### Table of maximum shift of a host atom, defect formation energy and outward shift of the neighbours for lithium vacancies in crystals that contain oxygen

Below are calculated values of maximum shift of a host atom, defect formation energy and outward shift of the neighbours for 6 lithium vacancies in crystals that contain oxygen. All calculations used SevenNet-l3i5 in SevenNet 0.13.0.

| crystal | crystal structure | defect | max. shift of a host atom (Å) | defect formation energy (eV) | mean outward shift of neighbours (Å) |
|---|---|---|---|---|---|
| LiIO3 | P6_3 | Li vacancy, cell of 29 atoms | 0.442 | 4.32 | 0.140 |
| Li6SbAsO8 | P2 | Li vacancy (site 4 of 6), cell of 31 atoms | 0.131 | 3.97 | 0.075 |
| LiTaO3 | R3c | Li vacancy, cell of 39 atoms | 0.128 | 4.60 | 0.104 |
| Li3TaO4 | I-43m | Li vacancy, cell of 31 atoms | 0.125 | 4.22 | 0.078 |
| LiAlO2 | R-3m | Li vacancy, cell of 63 atoms | 0.091 | 4.01 | 0.047 |
| LiTi2O4 | spinel | Li vacancy, cell of 27 atoms | 0.056 | 2.31 | 0.055 |

Sorting by defect formation energy shows a tendency: a higher defect formation energy is usually paired with a larger outward shift of the neighbours. The Li vacancy in LiTaO3 departs from the tendency relative to the Li vacancy in LiIO3: a higher defect formation energy (4.60 eV against 4.32 eV) with a smaller outward shift of the neighbours (0.104 Å against 0.140 Å). The Li vacancy in LiTaO3 has the highest defect formation energy in the table, 4.60 eV, and the Li vacancy in LiTi2O4 the lowest, 2.31 eV.

The defects are neutral. Their energies are for atoms exchanged with the pure elements.